Computed maximum zone-centre phonon frequency without LO shift, degree of spin polarisation near the Fermi level and maximum atomic spin moment for a set of crystals with the Heusler structure that contain germanium

Here the calculated maximum zone-centre phonon frequency without LO shift, degree of spin polarisation near the Fermi level and maximum atomic spin moment are shown for 9 crystals with the Heusler structure that contain germanium. The values come from PBEsol calculations carried out in the unnamed code.

| crystal | max. phonon at Γ, no LO shift (cm⁻¹) | degree of spin polarisation (%) | max. spin moment of an atom (μB) |
|---|---|---|---|
| TiCo2Ge | 259.9 | 22 | 1.006 |
| MnRh2Ge | 247.2 | 8 | 3.588 |
| CrCo2Ge | 261.6 | 99 | 2.051 |
| MnPd2Ge | 207.9 | 10 | 3.741 |
| TaRuGe2 | 187.6 | 4 | 0.477 |
| VRuGe2 | 219.8 | 6 | 1.864 |
| MnRu2Ge | 254.2 | 94 | 2.869 |
| MnNi2Ge | 248.6 | 26 | 3.222 |
| Ir2SiGe | 247.8 | 7 | 0.137 |

The maximum zone-centre phonon frequency without LO shift ranges from 187.6 cm⁻¹ for TaRuGe2 to 261.6 cm⁻¹ for CrCo2Ge. As a general tendency, the degree of spin polarisation near the Fermi level and the maximum zone-centre phonon frequency without LO shift rise together: crystals whose degree of spin polarisation near the Fermi level is higher usually have a higher maximum zone-centre phonon frequency without LO shift. One exception is MnPd2Ge compared with Ir2SiGe: its degree of spin polarisation near the Fermi level is higher, 10 % against 7 %, but its maximum zone-centre phonon frequency without LO shift of 207.9 cm⁻¹ is lower than the 247.8 cm⁻¹ of Ir2SiGe. Taken together, the 3 crystals in the table that contain ruthenium have a mean maximum zone-centre phonon frequency without LO shift of 220.5 cm⁻¹. For the other crystals, the mean is 245.5 cm⁻¹.